Each of the 8 crystals that contain zirconium in this table comes with its mean nearest-neighbour distance, formation energy and band gap, as calculated with vdW-DF-cx in SIESTA.

```
crystal,structure,mean nearest-neighbour distance (Å),formation energy (eV/atom),band gap (eV)
ZrHfO4,I4_1/a,2.07,-3.7130,4.2
ZrTiSi2O8,Pmm2,1.74,-3.0824,3.6
Zr2HfTiO8,C222,2.01,-3.6100,3.0
PbZrO3,Amm2,2.13,-2.7057,2.6
ZrTiV4Si12,P2,2.51,-0.5297,0.0
LiZrPb2,P4/nmm,2.95,-0.1323,0.0
ZrTiGe2,P-6m2,2.64,-0.6435,0.0
ZrHfTi2N2,P2_1,2.13,-1.5490,0.0
```

There is a clear tendency here for a higher formation energy to come with a smaller band gap. Compare ZrTiSi2O8 with Zr2HfTiO8. ZrTiSi2O8 has a higher formation energy, −3.0824 eV/atom against −3.6100 eV/atom, and still its band gap, at 3.6 eV, is larger than that of Zr2HfTiO8, at 3.0 eV. On average, the band gap is 3.4 eV for the 4 crystals that contain oxygen and 0.0 eV for the others.